Below are the volume per atom and minimum optical phonon frequency of 10 crystals that contain bromine. The values come from LDA calculations done in the unnamed plane-wave code, not from measurement.

```
crystal,structure,volume per atom (Å³),min. optical phonon at Γ (cm⁻¹)
Cs2ZnPbBr6,Pmm2,33.644,-117.49
Cs2MgPbBr6,Pmm2,34.067,-47.34
CsPbBr2Cl,P4/mmm,36.989,-46.31
Cs2GeI5Br,I4mm,36.658,16.87
Cs2TiI5Br,I4mm,36.553,17.74
Zn2AsBr,R3m,23.504,39.84
La2I3Br3,Amm2,32.106,51.59
Ba2Br2O,Ibam,28.992,60.71
NaYAsBr,R3m,25.292,75.49
Ru2PS2Br,P2_1,15.487,148.92
```

As a rule, the minimum optical phonon frequency tends to be lower where the volume per atom is larger. An example that does not fit is Cs2GeI5Br, whose volume per atom (36.658 Å³) is larger than that of Cs2ZnPbBr6 (33.644 Å³), although its minimum optical phonon frequency (16.87 cm⁻¹) is higher than that of Cs2ZnPbBr6 (−117.49 cm⁻¹). At the top of the range in minimum optical phonon frequency sits Ru2PS2Br with 148.92 cm⁻¹, and at the bottom Cs2ZnPbBr6 with −117.49 cm⁻¹. For the 3 entries that contain lead, the minimum optical phonon frequency averages −70.38 cm⁻¹. The remaining entries average 58.74 cm⁻¹.

When checking the phonon table, keep in mind that imaginary frequencies are printed with a minus sign. Finding one shows that the structure is not stable in this form. The calculations do not establish that all of these crystals can be made, and a few of them exist only on paper.